# On the density of states near the Fermi level, mean nearest-neighbour distance and surface energy of films that contain hafnium

Calculations with PBE in Quantum ESPRESSO yield the density of states near the Fermi level, mean nearest-neighbour distance and surface energy of 11 films that contain hafnium, which the table collects.

| crystal | crystal structure | film | DOS within 0.2 eV of the Fermi level (states/eV per atom) | mean nearest-neighbour distance (Å) | surface energy (J/m²) |
|---|---|---|---|---|---|
| HfTi4N5(001) | Immm | 22.9 Å | 0.45 | 2.0991 | 2.59 |
| ZrHf2C3(001) | Immm | 9.9 Å | 0.32 | 2.2318 | 3.56 |
| Zr2HfN3(100) | C2/m | 20.6 Å | 0.35 | 2.2340 | 1.40 |
| HfN(001) | rock salt | 4.5 Å | 0.47 | 2.2407 | 1.49 |
| ZrHf2CN2(001) | I4/mmm | 13.9 Å | 0.26 | 2.2521 | 1.25 |
| ZrHfSi4(100) | Pmma | 5.5 Å | 0.48 | 2.5422 | 1.62 |
| ZrHfSi2(010) | Pmc2_1 | 15.9 Å | 0.57 | 2.5825 | 2.27 |
| HfMo(010) | Cmmm | 7.4 Å | 1.31 | 2.7577 | 1.67 |
| Hf2Nb3(010) | Fmmm | 9.8 Å | 1.48 | 2.8099 | 1.69 |
| ZrHf(10-10) | R-3m | 3.7 Å | 1.68 | 2.9486 | 1.61 |
| Zr2Hf3(001) | C2/m | 7.2 Å | 1.44 | 3.0370 | 1.71 |

A higher density of states near the Fermi level is, for the most part, accompanied by a larger mean nearest-neighbour distance. HfTi4N5(001) and ZrHf2CN2(001) depart from this pattern. The density of states near the Fermi level is higher for HfTi4N5(001) (0.45 states/eV per atom) than for ZrHf2CN2(001) (0.26 states/eV per atom), yet the mean nearest-neighbour distance of HfTi4N5(001), at 2.0991 Å, is smaller than the 2.2521 Å found for ZrHf2CN2(001). Of the crystals in the table, Zr2Hf3(001) has the largest mean nearest-neighbour distance, 3.0370 Å, and HfTi4N5(001) the smallest mean nearest-neighbour distance, 2.0991 Å.